Density of states near the Fermi level, work function and net spin moment per atom computed for films that contain manganese

The following table gives calculated density of states near the Fermi level, work function and net spin moment per atom for 7 films that contain manganese. The calculations used PW91 and were carried out with GPAW. Prior to these calculations, all structures had been relaxed using PBE.

| crystal | crystal structure | film | DOS within 0.2 eV of the Fermi level (states/eV per atom) | work function (eV) | net moment per atom (μB) |
|---|---|---|---|---|---|
| Mn3Zn3Te4S2(10-10) | – | 11 Å, S at the surface | 0.48 | 5.2 | 1.1 |
| MnO(110) | rock salt | 9.4 Å | 0.58 | 3.5 | 2.4 |
| MnSi(001) | P2_13 | 4.5 Å | 0.64 | 4.4 | 1.1 |
| Mn3Zn3Te4Se2(10-10) | – | 11 Å, Se at the surface | 0.34 | 5.0 | 1.2 |
| MnZnTe2(10-10) | – | 11 Å, Te at the surface | 0.41 | 4.9 | 1.2 |
| Mn2BiSb(11-20) | P-6m2 | 4.2 Å | 0.68 | 4.2 | 1.6 |
| MnFe4(111) | – | 8 Å, Mn at the surface | 1.38 | 3.7 | 2.7 |

Averaged over the 3 crystals that contain tellurium, the net spin moment per atom is 1.2 μB, while the remaining crystals average 2.0 μB. Crystals with a larger work function tend to have a smaller net spin moment per atom, although the relation is not strict. One case that departs from this is Mn3Zn3Te4Se2(10-10), whose work function of 5.0 eV exceeds the 4.4 eV of MnSi(001), while its net spin moment per atom of 1.2 μB is larger than the 1.1 μB of MnSi(001).